**Data for crystals that contain carbon: density of states near the Fermi level, formation energy and mean nearest-neighbour distance**

In the table below, 18 crystals that contain carbon are listed together with their density of states near the Fermi level, formation energy and mean nearest-neighbour distance, which were calculated with PBEsol using VASP.

```
crystal              DOS within 0.2 eV of the Fermi level (states/eV per atom)  formation energy (eV/atom)  mean nearest-neighbour distance (Å)
GePb5C4 (R3m)                                                            0.189                       1.304                                2.332
Hf4AlInC2 (P-6m2)                                                        0.262                      -0.768                                2.447
HfTa2SiC4 (P3m1)                                                         0.202                      -0.024                                2.000
GeSn2C7 (Imm2)                                                           0.136                       0.993                                1.759
Hf2Mo2CN (Cmmm)                                                          0.601                      -0.742                                2.127
HfVCN (I-4m2)                                                            0.437                      -1.093                                2.126
NbWC2 (R-3m)                                                             0.428                      -0.173                                2.187
Mg2Co3Pd3C2 (P-4m2)                                                      0.567                      -0.076                                2.097
NbCrW2C4 (Pmm2)                                                          0.370                      -0.139                                2.134
Ag2Sn2C3 (R3m)                                                           0.247                       1.169                                2.215
ZrHfTa2NbC5 (Imm2)                                                       0.316                      -0.808                                2.235
Zr3CN (R3c)                                                              0.741                      -1.152                                2.264
TiPb2C3 (P3m1)                                                           0.559                       1.282                                2.023
Hf2TiC3 (Immm)                                                           0.147                      -0.949                                2.235
Mn4Fe4CO (Pmmm)                                                          1.155                      -0.021                                2.029
Zr2AgC (P6_3/mmc)                                                        0.814                      -0.497                                2.464
Cr4GaSiC2 (P-6m2)                                                        0.871                      -0.229                                2.097
Ta4CrC5 (R-3m)                                                           0.360                      -0.498                                2.175
```

No clear relation between the density of states near the Fermi level and the formation energy is seen in this table. In this set, the density of states near the Fermi level is highest for Mn4Fe4CO and lowest for GeSn2C7, with values of 1.155 states/eV per atom and 0.136 states/eV per atom. A similar density of states near the Fermi level does not imply a similar formation energy: Mg2Co3Pd3C2 and TiPb2C3, at 0.567 states/eV per atom and 0.559 states/eV per atom, have a formation energy of -0.076 eV/atom and 1.282 eV/atom respectively.